## Young's modulus and volume per atom of crystals of space group P2/m

We calculated the Young's modulus and volume per atom of 8 crystals of space group P2/m with MACE-MPA-0, using MACE 0.3.16, and list them in the table.

| crystal | Young's modulus (GPa) | volume per atom (Å³) |
|---|---|---|
| NaFe2S4 | 50 | 18.31 |
| CaEuMn4P4 | 111 | 17.04 |
| Ti2TaNbMo4 | 177 | 16.43 |
| NiPtRu2 | 341 | 13.72 |
| Hf3NbO8 | 232 | 12.67 |
| MnFe2Co2Ni7 | 254 | 11.26 |
| Fe3CoNi8 | 261 | 11.18 |
| ScAl5In2N8 | 324 | 10.02 |

At 18.31 Å³, the volume per atom of NaFe2S4 is the largest in the table. At the other end stands ScAl5In2N8, whose volume per atom of 10.02 Å³ is the smallest. The Young's modulus and the volume per atom largely run against each other: a higher Young's modulus usually comes with a smaller volume per atom. Not every pair fits, however. Compared with MnFe2Co2Ni7, NiPtRu2 has the higher Young's modulus, 341 GPa against 254 GPa, and still its volume per atom of 13.72 Å³ is larger than the 11.26 Å³ of MnFe2Co2Ni7.